# Calculated Young's modulus, elastic constant C11 and mean nearest-neighbour distance for crystals that contain cadmium

Calculations with PBEsol in VASP 6.6.1 gave the Young's modulus, elastic constant C11 and mean nearest-neighbour distance of 10 crystals that contain cadmium, which are collected in the table.

| crystal | structure | Young's modulus (GPa) | C11 (GPa) | mean nearest-neighbour distance (Å) |
|---|---|---|---|---|
| Zn2CdTe2Se | P3m1 | 52 | 78 | 2.57 |
| Cd2SeS | R3m | 45 | 84 | 2.55 |
| CdNi3C | Pm-3m | 193 | 354 | 2.06 |
| Cd3Hg3Se5S | P3m1 | 40 | 73 | 2.62 |
| MgCdSe2 | P-4m2 | 41 | 76 | 2.59 |
| Cd5TeSe2S2 | I-4m2 | 43 | 80 | 2.61 |
| HgCdSe2 | P6_3mc | 39 | 72 | 2.65 |
| MgAl4CdO8 | F-43m | 214 | 254 | 1.94 |
| ZnCd5Te4Se2 | P3m1 | 41 | 66 | 2.69 |
| Cd2TeSe | R3m | 39 | 70 | 2.68 |

As a tendency, the crystals whose mean nearest-neighbour distance is larger show a lower Young's modulus. ZnCd5Te4Se2 and HgCdSe2 do not follow the tendency. The mean nearest-neighbour distance is 2.69 Å for ZnCd5Te4Se2 and 2.65 Å for HgCdSe2, so larger for ZnCd5Te4Se2, while the Young's modulus of ZnCd5Te4Se2 (41 GPa) is higher than that of HgCdSe2 (39 GPa).